Crystals that contain manganese: calculated longitudinal speed of sound and Poisson's ratio

We consider 13 crystals that contain manganese. Their longitudinal speed of sound and Poisson's ratio were calculated at the MACE-MPA-0 level with MACE and are listed in the table.

| crystal | longitudinal speed of sound (km/s) | Poisson's ratio |
|---|---|---|
| Mn5NiGeSn (Amm2) | 4.245 | 0.222 |
| MnCoSn2 (P2/m) | 4.544 | 0.230 |
| MnFe3 (Pmma) | 5.405 | 0.238 |
| Mn4FeCoGe2 (P-4m2) | 5.383 | 0.260 |
| Mn3GaCo4 (I4_1/amd) | 6.127 | 0.263 |
| MnCo5NiPt (Immm) | 5.464 | 0.264 |
| MnFe2Ni3 (P2/m) | 5.755 | 0.271 |
| MnFe2Ni5 (C222) | 5.892 | 0.277 |
| MnFe3Co2 (Cmmm) | 5.824 | 0.277 |
| MnZnSeS (Cm) | 4.175 | 0.344 |
| MnCo2Sb (Heusler) | 5.132 | 0.348 |
| MnCoIrSi (F-43m) | 5.360 | 0.362 |
| ZrMnF6 (Fm-3m) | 6.263 | 0.362 |

The data give no clear sign that the longitudinal speed of sound depends on the Poisson's ratio. The Poisson's ratio hardly distinguishes MnZnSeS from MnCo2Sb, with 0.344 and 0.348. Their longitudinal speeds of sound, however, are 4.175 km/s and 5.132 km/s.